### Table of band gap and formation energy for crystals of space group Pm that contain sulfur

What follows is a table of band gap and formation energy for 13 crystals of space group Pm that contain sulfur, computed with the unnamed plane-wave code at the PBEsol level.

| crystal | band gap (eV) | formation energy (eV/atom) |
|---|---|---|
| Zr4S5O3 | 0.711 | -2.158 |
| Y2Au2SO3 | 1.975 | -1.945 |
| Y2Au2S3O | 1.577 | -1.476 |
| Mg4TeS3 | 1.978 | -1.255 |
| In4SeS3 | 0.670 | -0.521 |
| InCuSeS | 0.000 | -0.457 |
| Sn2Pb6Te2Se5S | 0.149 | -0.453 |
| Cd3Ni3S4 | 0.000 | -0.348 |
| Cu4Bi3SbS8 | 0.419 | -0.319 |
| Ag6MoGeS8 | 0.506 | -0.247 |
| Cu2SeC2SN2 | 1.968 | 0.233 |
| Ag2SeC2SN2 | 1.902 | 0.329 |
| Au2SeC2SN2 | 1.708 | 0.485 |

There is no evident connection between the band gap and the formation energy of the crystals listed here. With PBEsol, calculated band gaps tend to come out smaller than the measured values.